**Calculated substitution energy, distance to the site's neighbours and change in volume per atom of platinum-doped crystals**

Calculations with PBEsol, carried out in the unnamed plane-wave code, gave the substitution energy, distance to the site's neighbours and change in volume per atom of 18 platinum-doped crystals shown in the table.

| crystal | crystal structure | defect | substitution energy (eV) | mean distance to neighbours (Å) | change in volume (%) |
|---|---|---|---|---|---|
| Cu2ZnSnS4 | I-42m | Pt-doped, cell of 32 atoms | 2.0 | 2.3245 | 0.2 |
| CuSbS2 | Pnma | Pt-doped, cell of 32 atoms | 1.0 | 2.4440 | 2.0 |
| AlRu | CsCl type | Pt-doped, cell of 32 atoms | 1.8 | 2.5976 | 0.8 |
| Cu2ZnSnSe4 | I-42m | Pt-doped, cell of 32 atoms | 1.5 | 2.4266 | −2.0 |
| AuSn | NiAs type | Pt-doped, cell of 32 atoms | −0.7 | 2.7776 | −0.7 |
| ZrPd7As2 | I4/mmm | Pt-doped, cell of 30 atoms | −0.3 | 2.8182 | 0.1 |
| ZnSnP2 | I-42d | Pt-doped, cell of 40 atoms | 0.9 | 2.3054 | −1.6 |
| Ni3C | R-3c | Pt-doped, cell of 32 atoms | 0.5 | 1.9948 | 1.9 |
| LaInCu2 | Heusler | Pt-doped, cell of 32 atoms | −0.9 | 2.9547 | 0.6 |
| LiNb3O8 | Cmcm | Pt-doped, cell of 48 atoms | 4.8 | 1.9621 | −0.7 |
| Co | hcp | Pt-doped, cell of 36 atoms | −0.1 | 2.5078 | 1.6 |
| LaCu7O12 | Im-3 | Pt-doped, cell of 40 atoms | −0.6 | 1.9811 | 1.8 |
| InAs | zinc blende | Pt-doped, cell of 32 atoms | 1.4 | 2.4179 | −1.3 |
| Co3NiSi4 | R3 | Pt-doped, cell of 32 atoms | 0.6 | 2.5929 | 1.9 |
| V3Co | Pm-3n | Pt-doped, cell of 32 atoms | −0.8 | 2.6295 | 1.5 |
| Ir3Mo | P6_3/mmc | Pt-doped, cell of 24 atoms | 0.3 | 2.7350 | 0.3 |
| TiAu | P4/nmm | Pt-doped, cell of 32 atoms | −0.6 | 2.9511 | −0.3 |
| Ta2AgSb3 | P-4m2 | Pt-doped, cell of 24 atoms | −1.1 | 2.7785 | −0.4 |

In most cases, a higher substitution energy was accompanied by a smaller distance to the site's neighbours. The trend was broken by Pt-doped AlRu and Pt-doped LaCu7O12: although the substitution energy was higher for Pt-doped AlRu (1.8 eV) than for Pt-doped LaCu7O12 (−0.6 eV), the distance to the site's neighbours of Pt-doped AlRu was larger, at 2.5976 Å against 1.9811 Å. The highest substitution energy in the set belonged to Pt-doped LiNb3O8, at 4.8 eV, while Pt-doped Ta2AgSb3 had the lowest substitution energy, at −1.1 eV. Each defect was neutral, and its energy was computed for atoms exchanged with the pure elements.